Listed below are the density of states near the Fermi level and defect formation energy of 8 point defects in crystals that contain tin. All values were calculated with PBE+D3(BJ) in the unnamed code.

| crystal | crystal structure | defect | DOS within 0.4 eV of the Fermi level (states/eV per atom) | defect formation energy (eV) |
|---|---|---|---|---|
| Sn2TeSeS2 | P3m1 | Se vacancy (site 2 of 2), cell of 35 atoms | 0.281 | 1.32 |
| Pt2SnSe6 | R-3 | Se-on-Sn antisite, cell of 36 atoms | 0.215 | 1.72 |
| HfSnSe2S2 | P2/m | Se vacancy, +0.5% biaxial strain in the (100) plane, cell of 23 atoms | 0.127 | 1.19 |
| TaSnSe4 | P2/m | Se vacancy (next to 1 Sn and 2 Ta), cell of 23 atoms | 0.355 | 1.76 |
| NbSn2Se2S4 | P3m1 | Sn interstitial, cell of 37 atoms | 0.364 | 0.83 |
| NbSnS4 | P2/m | Sn interstitial, cell of 25 atoms | 0.340 | -0.14 |
| PtSnTe4 | P2/m | Sn vacancy, cell of 23 atoms | 0.435 | 1.41 |
| TaW2SnSe3S5 | P3m1 | Se vacancy (next to 3 W), cell of 47 atoms | 0.330 | 3.31 |

Across the table, the defect formation energy gives no clear indication of the density of states near the Fermi level.